None of the values below were measured. The minimum direct gaps of these 7 crystals that contain arsenic were calculated with SCAN in VASP 6.6.1. The atoms sit where a prior relaxation with LDA placed them. The mean atomic mass is not a result of the calculations. It follows directly from the chemical formula.

| crystal | mean atomic mass (u) | minimum direct gap (eV) |
|---|---|---|
| In5As4P (I-4) | 90.5 | 0.30 |
| AlIn3As4 (Cm) | 83.9 | 0.65 |
| CaBe2As2 (P-3m1) | 41.6 | 1.71 |
| In3As2P (C2) | 87.5 | 0.46 |
| In6As5P (P3m1) | 91.2 | 0.21 |
| GaBSbAs (R3m) | 69.3 | 1.05 |
| Al3BAs4 (R3m) | 48.9 | 0.69 |

By and large, the larger the minimum direct gap, the lower the mean atomic mass. GaBSbAs and Al3BAs4 go against this tendency. GaBSbAs has the larger minimum direct gap (1.05 eV against 0.69 eV), yet its mean atomic mass is higher than that of Al3BAs4: 69.3 u compared with 48.9 u. Looking at minimum direct gap alone, CaBe2As2 leads with 1.71 eV, and In6As5P trails with 0.21 eV. On average, the minimum direct gap comes to 0.41 eV for the 4 crystals that contain indium, and to 1.15 eV for the rest.